The table lists the lattice parameter c and volume per atom of 11 crystals of space group Cmc2_1 that contain phosphorus, all calculated with MACE-MPA-0 in MACE.

| crystal | c (Å) | volume per atom (Å³) |
|---|---|---|
| Mg2PN3 | 4.7685 | 11.05 |
| Al3PN2 | 5.3780 | 13.35 |
| AlB2P3 | 5.5956 | 14.20 |
| MoP2 | 5.0449 | 14.35 |
| WP2 | 5.0423 | 14.60 |
| Ga3P2N | 6.0191 | 17.31 |
| MoSbP | 5.3601 | 17.72 |
| AlGa2P3 | 6.3891 | 20.94 |
| Al2InP3 | 6.5434 | 22.59 |
| Al3As2P | 6.5682 | 22.60 |
| BaCa2P2 | 7.0326 | 29.07 |

We find the largest volume per atom for BaCa2P2, at 29.07 Å³, and the smallest volume per atom for Mg2PN3, at 11.05 Å³. The lattice parameter c and the volume per atom mostly go up together in this table. Al3PN2 and WP2 break the tendency. The lattice parameter c is larger for Al3PN2 (5.3780 Å, against 5.0423 Å), while the volume per atom is smaller for Al3PN2 (13.35 Å³, against 14.60 Å³). The mean volume per atom comes to 13.90 Å³ for the 3 crystals that contain nitrogen, against 19.51 Å³ for the rest.